**Calculated gap between filled and empty levels and outward shift of the neighbours across point defects in crystals that contain oxygen**

For 10 point defects in crystals that contain oxygen, we calculated gap between filled and empty levels and outward shift of the neighbours with PBE as implemented in VASP, and the results are collected below.

```
crystal    crystal structure                                             defect  gap between filled and empty levels (eV)  mean outward shift of neighbours (Å)
AlGa3O6                   R3  Al-on-Ga antisite (site 3 of 3), cell of 40 atoms                                      3.08                                  −0.1
ZnSnO3                   R32          O vacancy (site 2 of 2), cell of 39 atoms                                      1.45                                   0.0
MgZnO2                  P3m1  Zn-on-Mg antisite (site 2 of 2), cell of 32 atoms                                      1.41                                   0.0
CuAgO                   Cmme                Ag-on-Cu antisite, cell of 24 atoms                                      0.23                                   0.2
Na5AgTeO2             P4/mmm                       Te vacancy, cell of 35 atoms                                      0.13                                   0.0
ZnGa2O4               spinel                       Zn vacancy, cell of 27 atoms                                      0.00                                   0.1
KBe2BO3F2                R32                        K vacancy, cell of 35 atoms                                      0.00                                   0.2
Li2O            antifluorite                       Li vacancy, cell of 23 atoms                                      0.00                                   0.1
Mg2CdO3                I-4m2                       Mg vacancy, cell of 29 atoms                                      0.00                                   0.4
ZnCdSn2O6                 R3         Sn vacancy (site 1 of 2), cell of 39 atoms                                      0.00                                   0.2
```

If you compare crystals two at a time, the one with the larger outward shift of the neighbours mostly has the smaller gap between filled and empty levels. The tendency does not hold for the Ag-on-Cu antisite in CuAgO compared with the Zn vacancy in ZnGa2O4. Although the outward shift of the neighbours of the Ag-on-Cu antisite in CuAgO is larger, at 0.2 Å against 0.1 Å, its gap between filled and empty levels of 0.23 eV is larger than the 0.00 eV of the Zn vacancy in ZnGa2O4.